### Elastic constant C13, volume per atom and shear modulus for crystals of space group R-3m

For a first look at crystals of space group R-3m, the table shows the elastic constant C13, volume per atom and shear modulus of 10 of them, as calculated with EAM in LAMMPS.

```
crystal,C13 (GPa),volume per atom (Å³),shear modulus (GPa)
FeCo2Pt4,167.48,13.18,65.4
FeNi2Pt2,116.69,12.77,53.8
Zr2Co3Ni,108.35,13.77,64.4
Fe4Pd3,95.02,13.20,49.8
Fe2Ni2Pt,94.15,11.75,47.9
NiAg,90.72,14.55,37.0
Cu6Pt,90.05,12.13,41.9
Ag4Pt,80.40,16.27,38.4
Al7Ag,63.02,16.62,27.2
Al2Cu5Pt,47.85,12.90,25.9
```

Crystals with a higher elastic constant C13 mostly have a higher shear modulus as well. Here is one case that does not fit: the elastic constant C13 is 116.69 GPa for FeNi2Pt2 and 108.35 GPa for Zr2Co3Ni, while the shear modulus is 53.8 GPa for FeNi2Pt2 and 64.4 GPa for Zr2Co3Ni, so FeNi2Pt2 has the lower shear modulus of the two. Of all the crystals in the table, FeCo2Pt4 has the highest elastic constant C13, 167.48 GPa, and Al2Cu5Pt has the lowest, 47.85 GPa. On average, the elastic constant C13 is 118.33 GPa for the 4 crystals that contain iron and 80.06 GPa for the remaining ones.